## Table of band gaps for crystals with the antifluorite structure

Calculations with r2SCAN+D3(BJ), performed in GPAW, yield the band gaps of the 8 crystals with the antifluorite structure listed below. Before these calculations, the structures were relaxed with r2SCAN. No calculation enters the mean atomic mass, which is given by the formula of each crystal.

```
crystal  mean atomic mass (u)  band gap (eV)
Ag2Se                      98          0.000
Al2Pb                      87          0.000
Mg2Pb                      85          0.298
Mg2Sn                      56          0.227
Mg2Ge                      40          0.419
Ca2Si                      36          0.786
Li2Se                      31          3.466
Mg2Si                      26          0.446
```

A larger band gap goes, as a rule, with a lower mean atomic mass. A counterexample is provided by Mg2Pb and Mg2Sn. The band gap is 0.298 eV for Mg2Pb and 0.227 eV for Mg2Sn, so that of Mg2Pb is larger. The mean atomic mass is 85 u for Mg2Pb and 56 u for Mg2Sn, so that of Mg2Pb is higher. In the series Mg2Si 0.446 eV, Mg2Ge 0.419 eV, Mg2Sn 0.227 eV, Mg2Pb 0.298 eV, a single element is replaced by the next one down its group, but the band gap does not change in one direction throughout.